Computed density of states near the Fermi level, distance to the site's neighbours and change in volume per atom for point defects in crystals that contain zirconium

The table holds 9 point defects in crystals that contain zirconium with their density of states near the Fermi level, distance to the site's neighbours and change in volume per atom, all calculated with PBEsol using VASP.

| crystal | crystal structure | defect | DOS within 0.4 eV of the Fermi level (states/eV per atom) | mean distance to neighbours (Å) | change in volume (%) |
|---|---|---|---|---|---|
| ZrAlWC | P-6m2 | Nb-doped, cell of 32 atoms | 0.481 | 2.178 | -1.002 |
| ZrTiN2 | Cmmm | 12.5% Sn | 0.386 | 2.194 | 2.090 |
| Zr5TiN6 | Pmmm | Nb-doped, cell of 24 atoms | 0.358 | 2.226 | -1.099 |
| ZrGaH3 | Cmcm | N-doped, cell of 30 atoms | 0.234 | 2.260 | 5.354 |
| Zr3HfC3N | R3m | Na-doped, cell of 32 atoms | 0.175 | 2.397 | 0.483 |
| Zr4CN3 | Pm-3m | 6.25% Pb | 0.308 | 2.420 | 2.317 |
| ZrTaCN | P4/mmm | Se-doped, cell of 32 atoms | 0.325 | 2.492 | 4.176 |
| ScZrNi3Ru3 | P-4m2 | 16.7% Fe | 1.069 | 2.671 | -1.109 |
| ZrHf3Al2N2 | P3m1 | 25% Ga | 0.337 | 3.022 | -0.461 |

On the whole the density of states near the Fermi level falls as the change in volume per atom rises, with some exceptions. Compare Se-doped ZrTaCN and Na-doped Zr3HfC3N. The change in volume per atom of Se-doped ZrTaCN is larger (4.176 % against 0.483 %), and still its density of states near the Fermi level is higher (0.325 states/eV per atom against 0.175 states/eV per atom). The 6 crystals that contain nitrogen have a mean density of states near the Fermi level of 0.315 states/eV per atom, the others one of 0.595 states/eV per atom.